Calculated values of Young's modulus and elastic constant C44 for crystals of space group R3m

The following table collects the calculated Young's modulus and elastic constant C44 of 14 crystals of space group R3m. The calculations were carried out in LAMMPS at the EAM level. Unlike the other columns, the mean atomic mass is obtained from the formula and not from calculation.

| crystal | Young's modulus (GPa) | mean atomic mass (u) | C44 (GPa) |
|---|---|---|---|
| Co2NiCu | 178 | 60.0 | 57.8 |
| CoNi2Pt | 164 | 92.8 | 57.2 |
| CoNi2Pt2 | 160 | 113.3 | 54.7 |
| Co2NiCu2 | 166 | 60.7 | 53.5 |
| Ni2PdPt | 158 | 104.7 | 52.8 |
| FeCo2Pd2 | 151 | 77.3 | 49.9 |
| Co3Ni2Pd2 | 150 | 72.4 | 49.1 |
| CoNi3Pd4 | 145 | 82.6 | 47.6 |
| CoNi2Pd2 | 143 | 77.8 | 46.8 |
| Fe2Co2Ni2PdPt | 138 | 81.1 | 45.3 |
| FeCoNiPd | 139 | 70.0 | 44.9 |
| Co2CuAg | 114 | 72.3 | 35.1 |
| AlCu3Ag | 75 | 65.1 | 25.8 |
| AlNiCu3 | 78 | 55.3 | 21.4 |

A higher elastic constant C44 goes, as a rule, with a higher Young's modulus. A counterexample is provided by CoNi2Pt and Co2NiCu2. The elastic constant C44 is 57.2 GPa for CoNi2Pt and 53.5 GPa for Co2NiCu2, so that of CoNi2Pt is higher. The Young's modulus is 164 GPa for CoNi2Pt and 166 GPa for Co2NiCu2, so that of CoNi2Pt is lower.

The 11 crystals that contain cobalt have a mean Young's modulus of 150 GPa. For the remaining crystals the mean is 104 GPa. The Young's modulus ranges from 75 GPa for AlCu3Ag to 178 GPa for Co2NiCu.